### Comparing elastic constant C11, transverse speed of sound and bulk modulus among crystals of space group P-6m2

The table summarizes EAM results from LAMMPS for the elastic constant C11, transverse speed of sound and bulk modulus of 12 crystals of space group P-6m2.

\begin{tabular}{lrrr}
\hline
crystal & C11 (GPa) & transverse speed of sound (km/s) & bulk modulus (GPa) \\
\hline
CoCu2Ag & 165.79 & 1.84 & 121.04 \\
Ag3Pd & 170.11 & 1.80 & 112.77 \\
AlCo2Ag & 199.36 & 2.48 & 126.87 \\
Co2CuAg & 201.39 & 2.19 & 140.69 \\
TiCo2Ag & 202.45 & 2.44 & 134.37 \\
AgAu2Pt & 206.71 & 1.38 & 149.51 \\
Fe2CoNi & 215.59 & 2.33 & 148.02 \\
Au3Pd & 220.93 & 1.36 & 170.73 \\
CoCu7 & 221.37 & 2.36 & 139.13 \\
FeCo2Pd & 231.84 & 2.30 & 159.94 \\
Co3Cu & 251.46 & 2.69 & 164.10 \\
Co6NiPt & 268.78 & 2.43 & 196.54 \\
\hline
\end{tabular}

- Of all entries, Co6NiPt shows the highest bulk modulus, 196.54 GPa, and Ag3Pd the lowest, 112.77 GPa.
- There is a general trend for the bulk modulus to be higher where the elastic constant C11 is higher.
- CoCu7 does not fit this tendency: its elastic constant C11 is higher than that of AgAu2Pt (221.37 GPa against 206.71 GPa), yet its bulk modulus is lower (139.13 GPa against 149.51 GPa).
- The 6 crystals that contain silver have a mean bulk modulus of 130.88 GPa, compared with 163.08 GPa for the rest.